For 10 crystals that contain tantalum, we calculated the formation energy, volume per atom and density of states near the Fermi level with PBE, running SIESTA. Here is what came out. Keep in mind that PBE typically overestimates volumes slightly, and the densities are slightly too low as a result.

\begin{tabular}{lrrr}
\hline
crystal & formation energy (eV/atom) & volume per atom (Å³) & DOS within 0.2 eV of the Fermi level (states/eV per atom) \\
\hline
TaNbV3Mn (R3m) & -0.200 & 14.7 & 0.5 \\
Ta2WMoP4 (Pm) & -0.656 & 15.5 & 0.5 \\
TaAl (P4/mmm) & -0.222 & 16.8 & 0.4 \\
TaNb3N4 (Cmmm) & -1.156 & 10.9 & 0.5 \\
TaNb3N4 (P-6m2) & -1.319 & 10.8 & 0.2 \\
Ta4NbC5 (I4/mmm) & -0.677 & 11.2 & 0.3 \\
Ta3NbC4 (Cmmm) & -0.673 & 11.2 & 0.3 \\
TaBiSe4 (Cmmm) & -0.337 & 28.9 & 0.2 \\
Ti3Ta3Al2 (R32) & -0.167 & 17.2 & 1.4 \\
ZrTa3Si4 (Pmm2) & -0.309 & 16.5 & 0.4 \\
\hline
\end{tabular}

At the top end of the formation energy column is Ti3Ta3Al2 (-0.167 eV/atom), and at the bottom end is TaNb3N4 (P-6m2) (-1.319 eV/atom). On the whole, the volume per atom follows the formation energy upward, although some crystals may not fit the trend. Compare TaNbV3Mn with TaBiSe4. The formation energy is higher for TaNbV3Mn (-0.200 eV/atom against -0.337 eV/atom), but the volume per atom of TaNbV3Mn is smaller (14.7 Å³ against 28.9 Å³).